**Crystals of space group P3_221 and their calculated density and lattice parameter a**

We collect here the density and lattice parameter a of 10 crystals of space group P3_221. Each value was computed with MACE-MPA-0 using MACE.

\begin{tabular}{lrr}
\hline
crystal & density (g/cm³) & a (Å) \\
\hline
TiO2 & 2.24 & 5.6976 \\
SiO2 & 2.49 & 5.0180 \\
AlNO4 & 2.83 & 4.5055 \\
CO2 & 3.30 & 4.0718 \\
SiSe2 & 3.91 & 6.1105 \\
GeO2 & 4.03 & 5.1088 \\
HfO2 & 5.08 & 6.0333 \\
AlBiO4 & 5.13 & 5.2485 \\
HgSe & 7.95 & 4.4931 \\
HgTe & 8.16 & 4.6728 \\
\hline
\end{tabular}

- At 8.16 g/cm³, the density of HgTe is the highest in the set. At 2.24 g/cm³, that of TiO2 is the lowest.
- The lattice parameter a and the density do not appear to be related in any clear way in these data.
- The mean density is 3.59 g/cm³ over the 7 crystals that contain oxygen. Over all other crystals it is 6.67 g/cm³.